Density and volume per atom for crystals with the Heusler structure

The following values are calculated, not measured: density and volume per atom for 10 crystals with the Heusler structure, obtained with MACE-MPA-0 in MACE. Unlike the other columns, the mean atomic mass is taken from the formula rather than from any calculation.

<table>
<tr><th>crystal</th><th>density (g/cm³)</th><th>mean atomic mass (u)</th><th>volume per atom (Å³)</th></tr>
<tr><td>Li2LuIn</td><td>6.5</td><td>75.92</td><td>19.425</td></tr>
<tr><td>LiSc2Pt</td><td>6.7</td><td>72.98</td><td>18.151</td></tr>
<tr><td>Lu2MgIn</td><td>8.0</td><td>122.27</td><td>25.331</td></tr>
<tr><td>LaInAg2</td><td>8.1</td><td>117.37</td><td>24.018</td></tr>
<tr><td>CrCo2Ge</td><td>8.4</td><td>60.62</td><td>11.942</td></tr>
<tr><td>LiPd2Ge</td><td>8.5</td><td>73.10</td><td>14.214</td></tr>
<tr><td>MnRu2Si</td><td>9.1</td><td>71.29</td><td>13.020</td></tr>
<tr><td>MnPd2Sb</td><td>9.5</td><td>97.38</td><td>16.985</td></tr>
<tr><td>AlFe2W</td><td>10.8</td><td>80.63</td><td>12.421</td></tr>
<tr><td>Lu2CdHg</td><td>11.2</td><td>165.74</td><td>24.466</td></tr>
</table>

There is a general tendency for the mean atomic mass to be higher in crystals whose volume per atom is larger, with some departures. Compare LiSc2Pt with AlFe2W. The volume per atom is 18.151 Å³ for LiSc2Pt and 12.421 Å³ for AlFe2W, so it is larger for LiSc2Pt, yet the mean atomic mass of LiSc2Pt, 72.98 u, is lower than the 80.63 u of AlFe2W. The largest volume per atom in the table belongs to Lu2MgIn (25.331 Å³), and the smallest to CrCo2Ge (11.942 Å³). LaInAg2 and Lu2CdHg are practically equal in volume per atom (24.018 Å³, 24.466 Å³) yet differ clearly in mean atomic mass (117.37 u, 165.74 u). A mean volume per atom of 23.074 Å³ is found for the 3 crystals that contain lutetium, compared with 15.822 Å³ for the remainder.